Calculated minimum direct gap, surface energy and ionisation energy for films with (100) faces

Below are the minimum direct gap, surface energy and ionisation energy of 9 films with (100) faces. All values were calculated with PBEsol using GPAW.

| crystal | crystal structure | film | minimum direct gap (eV) | surface energy (J/m²) | ionisation energy (eV) |
|---|---|---|---|---|---|
| Pb2SeS(100) | Pmn2_1 | 4.3 Å | 1.7 | 0.250 | 4.845 |
| In3Sb2As(100) | I-4m2 | 4.5 Å | 0.9 | 0.403 | 4.818 |
| AlGa2Sb2As(100) | Imm2 | 8.5 Å | 0.5 | 0.614 | 4.703 |
| InAlN2(100) | Pna2_1 | 5.7 Å | 1.5 | 1.654 | 5.487 |
| Al2O3(100) | C2/m | 22.9 Å | 4.6 | 0.751 | 6.826 |
| AlPS4(100) | I-4 | 8.3 Å | 2.1 | 0.366 | 6.426 |
| Al5As2P3(100) | Imm2 | 5.9 Å | 0.5 | 0.971 | 5.489 |
| ZrS2(100) | Pca2_1 | 6.4 Å | 1.2 | 1.063 | 4.261 |
| Cd5SeS4(100) | Imm2 | 4.2 Å | 2.0 | 0.347 | 5.911 |

As a rough rule here, the higher the ionisation energy, the larger the minimum direct gap. Compare Al5As2P3(100) with ZrS2(100). The ionisation energy is higher for Al5As2P3(100) (5.489 eV against 4.261 eV), but the minimum direct gap of Al5As2P3(100) is smaller (0.5 eV against 1.2 eV). The 3 crystals that contain arsenic have a mean minimum direct gap of 0.6 eV, compared with 2.2 eV for the rest.